## Calculated transverse speeds of sound across crystals of two elements

Calculations with r2SCAN in the unnamed plane-wave code supplied the transverse speeds of sound shown here for 15 crystals of two elements. Unlike the other columns, the mean atomic mass comes directly from the formula, not from calculation.

| crystal | structure | transverse speed of sound (km/s) | mean atomic mass (u) |
|---|---|---|---|
| ZrBe5 | P6/mmm | 5.77 | 23 |
| NbN | I4_1md | 5.48 | 53 |
| TiO2 | P4_2/mnm | 5.31 | 27 |
| IrO2 | Pa-3 | 3.50 | 75 |
| ZnP4 | P2_1/c | 3.45 | 38 |
| IrAs3 | Im-3 | 3.29 | 104 |
| ZrIr3 | Cu3Au type | 3.04 | 167 |
| NbMo | P4/nmm | 2.93 | 94 |
| IrO2 | I4_1/amd | 2.82 | 75 |
| InP | zinc blende | 2.70 | 73 |
| YZn2 | cubic Laves | 2.62 | 73 |
| Nb3Te4 | P6_3/m | 2.33 | 113 |
| Ta2Nb3 | R-3m | 2.08 | 128 |
| ZrTa | Cmmm | 1.70 | 136 |
| PtSn2 | fluorite | 1.62 | 144 |

As a rule, though not always, the entries with a higher mean atomic mass show a lower transverse speed of sound. Consider IrAs3 and YZn2. Although the mean atomic mass of IrAs3 is higher (104 u against 73 u), its transverse speed of sound is higher: 3.29 km/s against 2.62 km/s. Also against the trend: ZrIr3 has a higher mean atomic mass than Nb3Te4 (167 u vs. 113 u) but a higher transverse speed of sound (3.04 km/s vs. 2.33 km/s). At 5.77 km/s, the transverse speed of sound of ZrBe5 is the highest listed. PtSn2 sits at the other end with 1.62 km/s.